### Results for films with (001) faces: density of states near the Fermi level and work function

For 13 films with (001) faces, the density of states near the Fermi level and work function were calculated with PBE+rVV10L, using VASP, and are collected in the table below. These calculations use structures that had already been relaxed with PBEsol.

\begin{tabular}{lrrrr}
\hline
crystal & crystal structure & film & DOS within 0.2 eV of the Fermi level (states/eV per atom) & work function (eV) \\
\hline
TiSi2(001) & – & 7 Å, Si at the surface & 0.453 & 4.51 \\
Co2P(001) & Pnma & 6.5 Å & 1.347 & 4.93 \\
ZrN(001) & rock salt & 11.4 Å & 0.350 & 2.36 \\
TiTaSi(001) & – & 7 Å, Ta at the surface & 1.128 & 4.74 \\
Ta(001) & Pm-3n & 5.9 Å & 1.804 & 3.69 \\
CaSi(001) & Cmcm & 3.9 Å & 1.215 & 2.88 \\
LaC2(001) & I4/mmm & 13.1 Å & 0.339 & 4.07 \\
In2W11(001) & – & 8 Å, In at the surface & 0.574 & 4.53 \\
ZrSi2(001) & Cmcm & 5.5 Å & 0.480 & 4.32 \\
MoGe2(001) & I4/mmm & 16.4 Å & 0.499 & 4.42 \\
Ir(001) & fcc & 9.6 Å & 1.011 & 5.68 \\
SrRuO3(001) & Pnma & 5.5 Å & 0.855 & 4.26 \\
W(001) & – & 8 Å, W at the surface & 0.816 & 4.44 \\
\hline
\end{tabular}

Of the crystals in the table, Ir(001) has the largest work function (5.68 eV) and ZrN(001) has the smallest work function (2.36 eV). In this table, the density of states near the Fermi level and the work function show no clear relation to each other.